## Band gap and surface energy of films with (11-20) faces

The table that follows gathers 8 films with (11-20) faces together with their band gap and surface energy. The values are not measured but calculated, with PBE as implemented in GPAW.

```
crystal	crystal structure	film	band gap (eV)	surface energy (J/m²)
NiPt(11-20)	R-3m	8.1 Å	0.00	2.013
Ti(11-20)	hcp	5.9 Å	0.00	1.900
Hf(11-20)	hcp	6.4 Å	0.00	1.855
ZrHf3(11-20)	P-6m2	6.4 Å	0.00	1.813
AlB2AsP2(11-20)	P3m1	3.5 Å	1.52	0.631
Li3P(11-20)	P6_3/mmc	4.2 Å	0.82	0.578
GaAlSb2(11-20)	R3m	11.0 Å	0.61	0.509
GaInBi2(11-20)	P3m1	4.7 Å	1.10	0.204
```

- There is a tendency, though not a strict one, for the band gap to decrease as the surface energy increases.
- Consider AlB2AsP2(11-20) and GaAlSb2(11-20). The surface energy is 0.631 J/m² for AlB2AsP2(11-20) and 0.509 J/m² for GaAlSb2(11-20), so AlB2AsP2(11-20) has the higher surface energy. Its band gap, however, is larger: 1.52 eV, as against 0.61 eV.
- Of the crystals in the table, NiPt(11-20) has the highest surface energy, 2.013 J/m², and GaInBi2(11-20) the lowest, 0.204 J/m².